For 9 crystals that contain scandium I computed band gap and formation energy at the PBEsol level in GPAW. The table gives the values.

```json
[
  {"crystal": "YSc3Al2N6 (Pmm2)", "band gap (eV)": 0.41, "formation energy (eV/atom)": -1.63},
  {"crystal": "Sr2ScNbO6 (I4/m)", "band gap (eV)": 3.06, "formation energy (eV/atom)": -3.23},
  {"crystal": "Sc2InN3 (P-3m1)", "band gap (eV)": 0.97, "formation energy (eV/atom)": -1.30},
  {"crystal": "ScTi4AlN2 (P-6m2)", "band gap (eV)": 0.00, "formation energy (eV/atom)": -1.12},
  {"crystal": "Sc2TaVAl2As2 (Pm)", "band gap (eV)": 0.00, "formation energy (eV/atom)": -0.45},
  {"crystal": "ScSbO3 (R3m)", "band gap (eV)": 3.33, "formation energy (eV/atom)": -2.44},
  {"crystal": "YScAl2N4 (C2)", "band gap (eV)": 0.89, "formation energy (eV/atom)": -1.46},
  {"crystal": "ScZrH4 (R-3m)", "band gap (eV)": 0.00, "formation energy (eV/atom)": -0.73},
  {"crystal": "ScP2 (P6/mmm)", "band gap (eV)": 0.00, "formation energy (eV/atom)": -0.60}
]
```

The 4 crystals that contain aluminium have a mean band gap of 0.33 eV. The others have a mean of 1.47 eV. As a rule, the band gap is smaller where the formation energy is higher, though not in every case. This does not hold for Sc2InN3 and YSc3Al2N6. Although Sc2InN3 has the higher formation energy (-1.30 eV/atom against -1.63 eV/atom), its band gap of 0.97 eV is larger than that of YSc3Al2N6, 0.41 eV.